Calculations with PBE in FLEUR provided the net spin moment per atom and degree of spin polarisation near the Fermi level for the 10 crystals that contain vanadium in the following table. The crystal structures were relaxed with PBE+D3(BJ) before these calculations.

| crystal | net moment per atom (μB) | degree of spin polarisation (%) |
|---|---|---|
| V2Se3S (P3m1) | 0.275 | 26.8 |
| VPtTe4 (P2/m) | 0.272 | 46.1 |
| VTeSe (R3m) | 0.246 | 29.1 |
| HfVTe4 (P2/m) | 0.226 | 56.3 |
| VPtSe4 (P2/m) | 0.212 | 59.9 |
| VSnSeS3 (P3m1) | 0.178 | 75.3 |
| HfVS4 (P2/m) | 0.167 | 85.3 |
| VSnSe2S2 (C2/m) | 0.131 | 48.2 |
| VMoSe3S (P3m1) | 0.126 | 42.0 |
| VMoS4 (P-6m2) | 0.120 | 35.5 |

No clear connection between net spin moment per atom and degree of spin polarisation near the Fermi level appears in these data. Among these crystals, the highest degree of spin polarisation near the Fermi level belongs to HfVS4, at 85.3 %, and the lowest to V2Se3S, at 26.8 %. Whether every crystal listed here can actually be made is not something these calculations reveal, and some are known only on paper.